### Density, band gap and mean nearest-neighbour distance for a set of crystals that contain nitrogen

The table below lists the density, band gap and mean nearest-neighbour distance of 12 crystals that contain nitrogen, calculated with LDA in GPAW. The mean atomic mass in the table is not a result of the calculations. It follows directly from the chemical formula.

```json
[
  {"crystal": "InBAsN", "structure": "R3m", "density (g/cm³)": 6.205, "mean atomic mass (u)": 53.64, "band gap (eV)": 0.0, "mean nearest-neighbour distance (Å)": 1.82},
  {"crystal": "Na2SbPN4", "structure": "I-4", "density (g/cm³)": 4.215, "mean atomic mass (u)": 31.84, "band gap (eV)": 2.5, "mean nearest-neighbour distance (Å)": 1.87},
  {"crystal": "CdSiN2", "structure": "P-6m2", "density (g/cm³)": 5.176, "mean atomic mass (u)": 42.13, "band gap (eV)": 0.0, "mean nearest-neighbour distance (Å)": 1.92},
  {"crystal": "InAlN2", "structure": "P3m1", "density (g/cm³)": 5.618, "mean atomic mass (u)": 42.45, "band gap (eV)": 1.1, "mean nearest-neighbour distance (Å)": 1.94},
  {"crystal": "YAl2InN4", "structure": "I-4", "density (g/cm³)": 5.070, "mean atomic mass (u)": 39.21, "band gap (eV)": 2.0, "mean nearest-neighbour distance (Å)": 1.97},
  {"crystal": "GaInN2", "structure": "P-4m2", "density (g/cm³)": 6.722, "mean atomic mass (u)": 53.14, "band gap (eV)": 0.5, "mean nearest-neighbour distance (Å)": 2.01},
  {"crystal": "Sr2ZnN2", "structure": "I4/mmm", "density (g/cm³)": 4.978, "mean atomic mass (u)": 53.73, "band gap (eV)": 0.8, "mean nearest-neighbour distance (Å)": 2.07},
  {"crystal": "Ga3SbN2", "structure": "P3m1", "density (g/cm³)": 6.241, "mean atomic mass (u)": 59.82, "band gap (eV)": 0.0, "mean nearest-neighbour distance (Å)": 2.08},
  {"crystal": "NbRuN2", "structure": "P2/m", "density (g/cm³)": 9.512, "mean atomic mass (u)": 55.50, "band gap (eV)": 0.0, "mean nearest-neighbour distance (Å)": 2.09},
  {"crystal": "HfVN2", "structure": "P-6m2", "density (g/cm³)": 11.046, "mean atomic mass (u)": 64.36, "band gap (eV)": 0.0, "mean nearest-neighbour distance (Å)": 2.11},
  {"crystal": "HfTaN2", "structure": "P4/mmm", "density (g/cm³)": 15.088, "mean atomic mass (u)": 96.86, "band gap (eV)": 0.0, "mean nearest-neighbour distance (Å)": 2.20},
  {"crystal": "Sr2NCl", "structure": "R-3m", "density (g/cm³)": 4.321, "mean atomic mass (u)": 56.17, "band gap (eV)": 1.7, "mean nearest-neighbour distance (Å)": 2.69}
]
```

In most cases, the crystals whose mean atomic mass is higher are also those whose mean nearest-neighbour distance is larger. Not every pair fits. Take InBAsN (mean atomic mass 53.64 u, mean nearest-neighbour distance 1.82 Å) and YAl2InN4 (mean atomic mass 39.21 u, mean nearest-neighbour distance 1.97 Å): InBAsN has the higher mean atomic mass, yet its mean nearest-neighbour distance is smaller. The largest mean nearest-neighbour distance in the table belongs to Sr2NCl and the smallest mean nearest-neighbour distance to InBAsN. The mean atomic mass is practically the same for NbRuN2 (55.50 u) and for Sr2NCl (56.17 u). Even so, the mean nearest-neighbour distance of NbRuN2 is 2.09 Å and that of Sr2NCl is 2.69 Å.